**Density and band gap of crystals that contain hydrogen from calculation**

For 10 crystals that contain hydrogen I calculated the density and band gap with PBE, running the calculations in VASP 6.6.1. The results are in the table that follows.

| crystal | structure | density (g/cm³) | band gap (eV) |
|---|---|---|---|
| Mg2Zn2HF7 | Cm | 3.765 | 4.654 |
| Rb3NaH4 | Fmm2 | 2.358 | 2.720 |
| CoH3 | R-3c | 4.672 | 0.000 |
| CuBiH4 | R-3m | 7.259 | 0.000 |
| ZrHf2Ti3H6 | Pm | 7.254 | 0.000 |
| W3H8 | Cmmm | 10.171 | 0.000 |
| NaCuH2Se2 | Pccm | 3.322 | 1.121 |
| Sr2FeH6 | Fm-3m | 3.814 | 1.253 |
| CaGaSnH | P3m1 | 4.598 | 0.206 |
| Rb3NaH4 | Pmmm | 2.414 | 2.389 |

A larger band gap usually goes with a lower density here. Compare Mg2Zn2HF7 with Rb3NaH4 (Pmmm). Although Mg2Zn2HF7 has the larger band gap, 4.654 eV against 2.389 eV, its density of 3.765 g/cm³ is higher than that of Rb3NaH4 (Pmmm), 2.414 g/cm³. The mean density is 2.698 g/cm³ for the 3 crystals that contain sodium and 5.933 g/cm³ for all other crystals here. The highest density in the table belongs to W3H8, at 10.171 g/cm³, and the lowest to Rb3NaH4 (Fmm2), at 2.358 g/cm³.